## Calculated work function and density of states near the Fermi level for films that contain silicon

Below are 20 films that contain silicon. For each, the work function and density of states near the Fermi level are given. The values come from PBEsol calculations in GPAW.

| crystal | crystal structure | film | work function (eV) | DOS within 0.2 eV of the Fermi level (states/eV per atom) |
|---|---|---|---|---|
| Si4GeC(11-20) | P3m1 | 5.4 Å | 4.84 | 0.227 |
| W2MoSi6(100) | C2/m | 15.7 Å | 4.52 | 0.340 |
| Co2PtSi6(001) | Immm | 5.7 Å | 4.92 | 0.399 |
| Si2GeSnC2(010) | Cm | 5.1 Å | 5.01 | 0.404 |
| PtIrSiGe(100) | Pmn2_1 | 3.6 Å | 4.75 | 0.454 |
| NbSi2B(11-20) | R3m | 4.7 Å | 4.42 | 0.481 |
| CoSi2(311) | fluorite | 4.8 Å | 4.77 | 0.517 |
| ZrSi(100) | Pnma | 13.9 Å | 2.71 | 0.523 |
| CoPdSi2(001) | P2_1 | 4.6 Å | 4.79 | 0.523 |
| Rh3Si2(0001) | – | 10 Å, Rh at the surface | 4.67 | 0.541 |
| TiNbSi2Ge2(100) | C2 | 6.4 Å | 4.29 | 0.560 |
| Ti2Si3Ge(010) | P2/c | 8.3 Å | 4.54 | 0.563 |
| CoPtSiGe(001) | P2_1 | 5.5 Å | 5.15 | 0.576 |
| WMoSi4(110) | P4/mmm | 6.8 Å | 4.33 | 0.621 |
| CoNiSi2Ge2(11-20) | R-3m | 5.8 Å | 4.81 | 0.637 |
| YNi2Si2(100) | I4/mmm | 7.8 Å | 4.25 | 0.645 |
| W3Si4Ge2(100) | Fmm2 | 6.9 Å | 4.43 | 0.702 |
| CoPdSiGe(001) | P2_1 | 4.7 Å | 4.72 | 0.789 |
| TiCoNiSi2(100) | I-4m2 | 7.1 Å | 4.52 | 0.851 |
| Fe3Si(110) | Fm-3m | 7.8 Å | 4.91 | 0.880 |

Of all entries, CoPtSiGe(001) has the largest work function: 5.15 eV. At the other end is ZrSi(100), with 2.71 eV. The density of states near the Fermi level does not predict the work function here. No clear tendency is visible. A close density of states near the Fermi level does not imply a close work function. For CoSi2(311) the values are 0.517 states/eV per atom and 4.77 eV. For ZrSi(100) they are 0.523 states/eV per atom and 2.71 eV.